Calculations with HSE06 in PySCF supply the minimum direct gaps of the 16 crystals that contain aluminium gathered in the following table. The crystal structures had been relaxed with PBE before these calculations. The mean atomic mass is given by the chemical formula alone and was not calculated.

| crystal | mean atomic mass (u) | minimum direct gap (eV) |
|---|---|---|
| InAlSb2 (R3m) | 96.3 | 0.7 |
| AlBAs2 (P-4m2) | 46.9 | 1.5 |
| Al2GaInN4 (P3m1) | 36.8 | 2.1 |
| AlP (wurtzite) | 29.0 | 3.2 |
| InAlSb2 (P3m1) | 96.3 | 0.7 |
| ScAlN2 (P3m1) | 25.0 | 4.4 |
| Al3As2P (P3m1) | 43.6 | 2.8 |
| AlCl3 (ReO3 type) | 33.3 | 2.6 |
| AlGaIn2As4 (P-4m2) | 78.3 | 0.7 |
| Al2CS (P3m1) | 24.5 | 3.3 |
| InAlN2 (P4/mmm) | 42.5 | 3.2 |
| ScAlN2 (P4/mmm) | 25.0 | 1.8 |
| Al3InAs2P2 (Pm) | 50.9 | 1.8 |
| AlInCu2O4 (P-3m1) | 41.6 | 2.8 |
| AlCuS2 (I-42d) | 38.7 | 2.7 |
| AlBP2 (P3m1) | 24.9 | 2.1 |

Crystals with a higher mean atomic mass mostly have a smaller minimum direct gap. An exception appears with InAlN2 and ScAlN2 (P4/mmm). Although InAlN2 has the higher mean atomic mass (42.5 u against 25.0 u), its minimum direct gap of 3.2 eV is larger than the 1.8 eV of ScAlN2 (P4/mmm). Al3As2P and Al2GaInN4 likewise run against the tendency, since Al3As2P combines a higher mean atomic mass (43.6 u versus 36.8 u for Al2GaInN4) with a minimum direct gap of 2.8 eV, which is larger than the 2.1 eV found for Al2GaInN4.